# Results for films that contain titanium: mean nearest-neighbour distance, surface energy and density of states near the Fermi level

Calculations with PBEsol in VASP 6.6.1 gave the mean nearest-neighbour distance, surface energy and density of states near the Fermi level listed here for 14 films that contain titanium.

```
crystal          crystal structure    film  mean nearest-neighbour distance (Å)  surface energy (J/m²)  DOS within 0.2 eV of the Fermi level (states/eV per atom)
TiS(10-10)               NiAs type  11.1 Å                               2.3964                  1.305                                                      0.830
TiPtSi2(100)                Pmn2_1   8.0 Å                               2.4935                  1.308                                                      0.482
ZrHfTi2N4(100)              I4/mmm   6.6 Å                               2.1183                  1.504                                                      0.430
HfTiSiGe(010)               P2_1/m   5.5 Å                               2.5240                  1.874                                                      0.490
TiAl(101)                   P4/mmm   9.2 Å                               2.7455                  1.895                                                      1.256
TiC(10-10)                P6_3/mmc   6.2 Å                               2.0195                  1.954                                                      0.162
HfTiSi2(11-20)                R-3m   5.7 Å                               2.5096                  2.218                                                      0.823
Ti2NiPtSi2(010)             P2_1/m   3.7 Å                               2.3939                  2.415                                                      0.778
HfTiSiC(100)                Pmn2_1   6.1 Å                               2.0116                  2.454                                                      0.853
TiV2W(110)                 Heusler   6.5 Å                               2.5689                  2.624                                                      1.577
TiTaMo2(010)                  Imm2   4.4 Å                               2.5666                  2.714                                                      1.361
HfTi2N3(10-10)               P-3m1  10.6 Å                               2.0429                  2.884                                                      0.449
TiTaCo2Si2(100)             Pmn2_1   5.5 Å                               2.3542                  3.049                                                      0.912
TiW4(100)                     C2/m   6.4 Å                               2.5867                  3.800                                                      1.202
```

A higher density of states near the Fermi level tended to go with a larger mean nearest-neighbour distance. HfTiSiC(100) and TiPtSi2(100) went against this. HfTiSiC(100) had the higher density of states near the Fermi level, 0.853 states/eV per atom against 0.482 states/eV per atom, but its mean nearest-neighbour distance, 2.0116 Å, was smaller than the 2.4935 Å of TiPtSi2(100). Another pair that did not follow the tendency was TiTaCo2Si2(100) and HfTiSiGe(010). TiTaCo2Si2(100) had the higher density of states near the Fermi level (0.912 states/eV per atom versus 0.490 states/eV per atom), but its mean nearest-neighbour distance was smaller, at 2.3542 Å against 2.5240 Å. Of all entries, the density of states near the Fermi level was highest for TiV2W(110) (1.577 states/eV per atom) and lowest for TiC(10-10) (0.162 states/eV per atom).